Computed volume per atom and density for a set of crystals of space group Pmmn

For 14 crystals of space group Pmmn, the volume per atom and density were calculated with PBEsol, using VASP 6.6.1. The results are given in the table below. Unlike the other columns, the mean atomic mass comes from the formula alone, not from the calculations.

```
crystal	mean atomic mass (u)	volume per atom (Å³)	density (g/cm³)
AgAu3	174.7	16.906	17.2
InAu2Sb	157.6	22.447	11.7
CuIr	127.9	13.046	16.3
Ru3Sb	106.2	14.809	11.9
NiAg5Sn2	104.4	17.155	10.1
HfTaSi2	103.9	16.282	10.6
Cu3Ag	74.6	12.741	9.7
NaBiS2	74.0	23.309	5.3
VNi4Mo	63.6	11.437	9.2
NbVNi4	63.1	11.806	8.9
ScTaC2	62.5	11.454	9.1
HfSnO4	60.2	11.142	9.0
MnCo	56.9	10.056	9.4
CoPdSi2	55.4	12.504	7.4
```

At the upper end of the volume per atom values is NaBiS2, with 23.309 Å³. At the lower end is MnCo, with 10.056 Å³. The mean atomic mass and the volume per atom mostly move in the same direction. A crystal with a higher mean atomic mass usually also has a larger volume per atom. One exception: CuIr has a higher mean atomic mass than NaBiS2 (127.9 u against 74.0 u), while the volume per atom of CuIr is smaller (13.046 Å³ against 23.309 Å³).